Table of maximum shift of a host atom, density of states near the Fermi level and outward shift of the neighbours for nitrogen vacancies

The table below lists the maximum shift of a host atom, density of states near the Fermi level and outward shift of the neighbours of 9 nitrogen vacancies, all calculated with PBEsol in the unnamed code.

| crystal | crystal structure | defect | max. shift of a host atom (Å) | DOS within 0.4 eV of the Fermi level (states/eV per atom) | mean outward shift of neighbours (Å) |
|---|---|---|---|---|---|
| Ti3Nb2CN4 | Cm | N vacancy (site 3 of 4), cell of 29 atoms | 0.11 | 0.401 | 0.1 |
| Hf2Ti3N5 | I4/mmm | N vacancy (next to 1 Hf and 5 Ti), cell of 49 atoms | 0.11 | 0.378 | 0.1 |
| YSc4N5 | I4/mmm | N vacancy (next to 5 Sc and 1 Y), cell of 49 atoms | 0.11 | 0.133 | 0.1 |
| Hf2Ti5N7 | C2/m | N vacancy (site 4 of 4), cell of 27 atoms | 0.10 | 0.408 | 0.1 |
| MoN | P6_3mc | N vacancy (site 2 of 2), cell of 31 atoms | 0.10 | 0.427 | 0.0 |
| Zr3InN2 | P6_3/mmc | N vacancy, cell of 35 atoms | 0.08 | 0.489 | 0.1 |
| Ti2N | I4_1/amd | N vacancy, cell of 29 atoms | 0.07 | 0.581 | 0.0 |
| WMo7N8 | Pmm2 | N vacancy (site 3 of 4), cell of 31 atoms | 0.06 | 0.407 | 0.0 |
| WMoN2 | Pmm2 | N vacancy (next to 4 Mo and 2 W), cell of 31 atoms | 0.04 | 0.469 | 0.0 |

Crystals with a larger maximum shift of a host atom tend to have a lower density of states near the Fermi level. Contrary to this tendency, the N vacancy in MoN has a larger maximum shift of a host atom than the N vacancy in WMo7N8 (0.10 Å against 0.06 Å), while its density of states near the Fermi level is higher (0.427 states/eV per atom against 0.407 states/eV per atom). Of all the crystals here, the N vacancy in Ti2N has the highest density of states near the Fermi level (0.581 states/eV per atom), while the N vacancy in YSc4N5 has the lowest (0.133 states/eV per atom).